Computed lattice parameter c and formation energy for a set of crystals of space group Pmm2 that contain selenium

For 13 crystals of space group Pmm2 that contain selenium, the table gives the lattice parameter c and formation energy as calculated with rev-vdW-DF2. The calculations were run in CP2K. The mean atomic mass in the table is not a result of the calculations. It follows directly from the chemical formula.

| crystal | c (Å) | formation energy (eV/atom) | mean atomic mass (u) |
|---|---|---|---|
| Nb2MoSnSe8 | 6.31 | -0.5257 | 86 |
| Hf3WSe8 | 6.22 | -0.9711 | 113 |
| W3SnSe8 | 6.19 | -0.2682 | 108 |
| Hf2WMoSe8 | 6.08 | -0.8043 | 106 |
| TiNb2MoSe8 | 5.99 | -0.8274 | 80 |
| TaNb2MoSe8 | 5.95 | -0.7988 | 91 |
| ZrW3Se8 | 5.92 | -0.6413 | 106 |
| HfWMo2Se8 | 5.90 | -0.7020 | 99 |
| Nb2WMoSe8 | 5.88 | -0.7229 | 91 |
| TiW2MoSe8 | 5.84 | -0.6577 | 95 |
| WMo3Se8 | 5.76 | -0.6252 | 92 |
| ReW3Se8 | 5.75 | -0.4137 | 114 |
| Mo2SeS3 | 5.58 | -0.9389 | 61 |

For these crystals, the lattice parameter c does not follow the mean atomic mass in any clear way. The calculations describe the crystals as given, but they do not establish that all of them can be made. Some have so far existed only on paper.